### Calculated static permittivity and minimum direct gap for crystals of two elements

This entry collects static permittivity and minimum direct gap for 9 crystals of two elements. None of the values is measured: I calculated all of them in the unnamed code with r2SCAN+D3(BJ).

| crystal | structure | static relative permittivity | minimum direct gap (eV) |
|---|---|---|---|
| La2Se3 | P-3m1 | 19 | 2.2 |
| GeO2 | rutile | 13 | 2.6 |
| La2S3 | P-3m1 | 18 | 2.7 |
| ZnS | P6_3mc | 8 | 2.8 |
| TiO2 | I4_1/amd | 45 | 2.9 |
| La2O3 | P-3m1 | 25 | 4.3 |
| ZrO2 | P4_2/nmc | 49 | 4.7 |
| AlN | wurtzite | 8 | 5.0 |
| MgO | rock salt | 9 | 5.8 |

In the series La2O3 25, La2S3 18, La2Se3 19 a single element descends its group, and the static permittivity rises at some steps and falls at others. Knowing the minimum direct gap of a crystal in this table tells little about its static permittivity. The 5 crystals that contain oxygen have a mean static permittivity of 28. The others average 13.